### Density of states near the Fermi level, density and volume per atom of crystals of space group P3m1

This entry holds the density of states near the Fermi level, density and volume per atom of 10 crystals of space group P3m1, as calculated with r2SCAN in VASP.

| crystal | DOS within 0.2 eV of the Fermi level (states/eV per atom) | density (g/cm³) | volume per atom (Å³) |
|---|---|---|---|
| Si2Pb | 0.05 | 5.646 | 25.819 |
| AlPbP | 0.43 | 5.687 | 25.808 |
| RuPbAsP | 0.56 | 7.070 | 24.318 |
| AuPdSnBi | 0.40 | 11.493 | 22.795 |
| NbGeSnC | 0.62 | 6.621 | 18.576 |
| NiAg2Sn | 0.36 | 9.307 | 17.537 |
| NbSi2C3 | 0.45 | 4.396 | 11.654 |
| TaW2CN2 | 0.32 | 15.437 | 10.553 |
| TaMo2CN2 | 0.33 | 10.900 | 10.483 |
| VWCN | 0.54 | 11.178 | 9.686 |

Across these crystals, the density of states near the Fermi level does not follow the density in any obvious way. Si2Pb and AlPbP have nearly the same density (5.646 g/cm³ and 5.687 g/cm³), but their densities of states near the Fermi level differ clearly, 0.05 states/eV per atom against 0.43 states/eV per atom.